### Calculated distance to the site's neighbours, substitution energy and change in volume per atom for point defects in crystals that contain antimony

The distance to the site's neighbours, substitution energy and change in volume per atom of 12 point defects in crystals that contain antimony were computed in the unnamed code at the rVV10 level and are listed here.

<table>
<tr><th>crystal</th><th>crystal structure</th><th>defect</th><th>mean distance to neighbours (Å)</th><th>substitution energy (eV)</th><th>change in volume (%)</th></tr>
<tr><td>Sn2Sb2Te4S</td><td>P-3m1</td><td>Br-doped, cell of 36 atoms</td><td>3.2738</td><td>-0.584</td><td>0.3</td></tr>
<tr><td>Bi3SbTe5Se</td><td>Cm</td><td>Pb-doped, cell of 40 atoms</td><td>3.2346</td><td>-0.152</td><td>0.2</td></tr>
<tr><td>Sb8Se3</td><td>R-3m</td><td>Br-doped, cell of 33 atoms</td><td>3.1418</td><td>-0.280</td><td>1.2</td></tr>
<tr><td>GeSb4Te6S</td><td>P-3m1</td><td>Cd-doped, cell of 48 atoms</td><td>3.0998</td><td>-0.067</td><td>-0.8</td></tr>
<tr><td>AlGe2SbTe5</td><td>P3m1</td><td>Sn-doped, cell of 36 atoms</td><td>3.0961</td><td>0.302</td><td>1.5</td></tr>
<tr><td>Bi4Sb2Te8S</td><td>C2/m</td><td>Ge-doped, cell of 30 atoms</td><td>3.0872</td><td>0.625</td><td>-1.6</td></tr>
<tr><td>BiSbTeSe2</td><td>R3m</td><td>P-doped, cell of 35 atoms</td><td>3.0701</td><td>1.217</td><td>-1.2</td></tr>
<tr><td>SnSb2Te4</td><td>R-3m</td><td>Al-doped, cell of 28 atoms</td><td>3.0156</td><td>0.434</td><td>-1.7</td></tr>
<tr><td>Sb2AsS2</td><td>C2/m</td><td>Bi-doped, cell of 30 atoms</td><td>2.9183</td><td>0.251</td><td>2.2</td></tr>
<tr><td>Bi2Sb2Te3Se3</td><td>R3m</td><td>As-doped, cell of 40 atoms</td><td>2.8083</td><td>0.804</td><td>-1.3</td></tr>
<tr><td>GeSb2Te3Se</td><td>R3m</td><td>P-doped, −1.5% biaxial strain in the (0001) plane, cell of 28 atoms</td><td>2.7121</td><td>0.726</td><td>-0.8</td></tr>
<tr><td>Al2SbP</td><td>P-4m2</td><td>Si-doped, cell of 32 atoms</td><td>2.4398</td><td>0.863</td><td>-1.6</td></tr>
</table>

P-doped BiSbTeSe2 has the highest substitution energy, 1.217 eV, while Br-doped Sn2Sb2Te4S has the lowest, -0.584 eV. Where the distance to the site's neighbours is larger, the substitution energy is usually lower. Ge-doped Bi4Sb2Te8S and Bi-doped Sb2AsS2 run against this tendency: Ge-doped Bi4Sb2Te8S has the larger distance to the site's neighbours (3.0872 Å against 2.9183 Å), yet its substitution energy is higher, 0.625 eV against 0.251 eV. P-doped BiSbTeSe2 is a further exception. Its distance to the site's neighbours is larger than that of P-doped GeSb2Te3Se (3.0701 Å against 2.7121 Å), yet its substitution energy is higher than that of P-doped GeSb2Te3Se (1.217 eV against 0.726 eV). For Sn-doped AlGe2SbTe5, the distance to the site's neighbours is 3.0961 Å and the substitution energy 0.302 eV. For P-doped BiSbTeSe2, these are 3.0701 Å and 1.217 eV, close in the first but not in the second. The defects carry no charge, and the energies assume exchange of atoms with the pure elements.